### Calculated values of ionisation energy and band gap for sheets that contain tungsten

Here I collect 7 sheets that contain tungsten and give their ionisation energy and band gap, each calculated with HSE06@PBE using GPAW. All structures come from an earlier relaxation with rev-vdW-DF2.

| crystal | form | ionisation energy (eV) | band gap (eV) |
|---|---|---|---|
| WMoBr4O4 | single layer | 7.6 | 2.20 |
| WS2 | 5 layers | 5.3 | 1.59 |
| WCl2O2 | 2 layers | 9.0 | 3.29 |
| WMoSe4 | 2 layers | 5.3 | 1.78 |
| WTeSe | single layer | 4.9 | 1.94 |
| WTe2 | turned 180°, Te over W | 4.6 | 1.34 |
| WSe2 | turned 180°, Se over Se | 5.3 | 2.04 |

The band gap ranges from 1.34 eV for WTe2 to 3.29 eV for WCl2O2. Crystals with a larger band gap mostly have a higher ionisation energy as well. WTeSe and WS2 go against this: with 1.94 eV against 1.59 eV, WTeSe has the larger band gap, while its ionisation energy (4.9 eV) is lower than that of WS2 (5.3 eV).